This table holds the Fermi velocity, degree of spin polarisation near the Fermi level and net spin moment per atom of 12 crystals with the half-Heusler structure. The numbers come from r2SCAN calculations run in VASP.

\begin{tabular}{lrrr}
\hline
crystal & mean Fermi velocity (×10⁵ m/s) & degree of spin polarisation (\%) & net moment per atom (μB) \\
\hline
MnPtSb & 8.151 & 42.0 & 1.38 \\
MnRhSb & 5.736 & 3.5 & 1.23 \\
AlCoAg & 3.806 & 59.6 & 0.61 \\
ErAlAu & 2.291 & 26.6 & 1.12 \\
TiCuMo & 2.268 & 52.8 & 1.00 \\
VPtSi & 1.822 & 100.0 & 0.33 \\
NiMoSi & 1.764 & 35.9 & 0.63 \\
VNiP & 1.585 & 88.8 & 0.67 \\
TmNiBi & 0.545 & 92.5 & 0.61 \\
TmNiSb & 0.478 & 93.4 & 0.62 \\
TmNiAs & 0.419 & 95.0 & 0.64 \\
TmNiP & 0.379 & 95.9 & 0.65 \\
\hline
\end{tabular}

The Fermi velocity spans from 0.379 ×10⁵ m/s for TmNiP to 8.151 ×10⁵ m/s for MnPtSb. Crystals with a higher degree of spin polarisation near the Fermi level tend to have a lower Fermi velocity. The trend is not strict. For AlCoAg the degree of spin polarisation near the Fermi level is 59.6 %, for NiMoSi it is 35.9 %. So AlCoAg has the higher degree of spin polarisation near the Fermi level. But the Fermi velocity of AlCoAg (3.806 ×10⁵ m/s) is higher than that of NiMoSi (1.764 ×10⁵ m/s). The mean Fermi velocity is 0.862 ×10⁵ m/s for the 6 crystals that contain nickel. It is 4.012 ×10⁵ m/s for the remaining crystals. Going down a group gives this series: TmNiP 0.379 ×10⁵ m/s, TmNiAs 0.419 ×10⁵ m/s, TmNiSb 0.478 ×10⁵ m/s, TmNiBi 0.545 ×10⁵ m/s. The Fermi velocity grows with every step.